Calculated Young's modulus, bulk modulus, mean nearest-neighbour distance and minimum optical phonon frequency of crystals of space group Cm that contain selenium

The Young's modulus, bulk modulus, mean nearest-neighbour distance and minimum optical phonon frequency of 13 crystals of space group Cm that contain selenium are listed below. They were computed with MACE 0.3.16, using MACE-MPA-0+D3(BJ).

```
crystal       Young's modulus (GPa)  bulk modulus (GPa)  mean nearest-neighbour distance (Å)  min. optical phonon at Γ (cm⁻¹)
Pt2SnSe3S3                     60.5               51.46                                2.455                               59
Sn4Se5S3                       49.0               30.76                                2.639                               54
Ga3TeSe2                       49.6               34.04                                2.475                               49
Hf2SeS3                        63.8               41.19                                2.551                               54
Al6Se5S                        55.0               38.72                                2.408                               66
In6Te2Se3S                     31.9               22.77                                2.661                               37
W2Mo2SeS7                     113.0               70.93                                2.413                               27
Bi3AsSe6                       40.4               34.70                                2.794                               29
BiSb3Te4Se2                    45.4               33.78                                2.991                               45
Bi2Sb2Te3Se3                   39.2               31.06                                2.923                               39
Mo4Te2SeS5                     75.5               55.74                                2.471                               63
ZrHf2Se4S2                     62.6               35.78                                2.592                               50
ScAl2InSe6                     56.4               50.97                                2.494                               40
```

In most cases, a larger mean nearest-neighbour distance goes with a lower bulk modulus. BiSb3Te4Se2 does not fit the pattern when set beside In6Te2Se3S. Its mean nearest-neighbour distance is larger (2.991 Å against 2.661 Å). Its bulk modulus is higher (33.78 GPa against 22.77 GPa). For Al6Se5S and W2Mo2SeS7, the mean nearest-neighbour distance is nearly the same, 2.408 Å against 2.413 Å. The bulk modulus differs clearly, 38.72 GPa against 70.93 GPa. The mean nearest-neighbour distance ranges from 2.408 Å for Al6Se5S to 2.991 Å for BiSb3Te4Se2.